# Mean nearest-neighbour distance and band gap of sheets that contain sulfur

GPAW 26.7.0 was used with r2SCAN+D3(BJ) for all entries. The table holds mean nearest-neighbour distance and band gap. It covers 8 sheets that contain sulfur.

| crystal | form | mean nearest-neighbour distance (Å) | band gap (eV) |
|---|---|---|---|
| ZrS2 | 2 layers | 2.563 | 1.466 |
| HfSnS4 | single layer | 2.547 | 0.724 |
| NbS2 | 4 layers | 2.471 | 0.000 |
| Pt4Se7S | 2 layers | 2.470 | 0.680 |
| TaS2 | turned 180°, S over S | 2.466 | 0.000 |
| Ga6Te2Se3S | single layer | 2.446 | 2.396 |
| ZrSeS2 | single layer | 2.393 | 1.237 |
| VS2 | 2 layers | 2.341 | 0.000 |

The band gap and the mean nearest-neighbour distance show no clear relation in this table.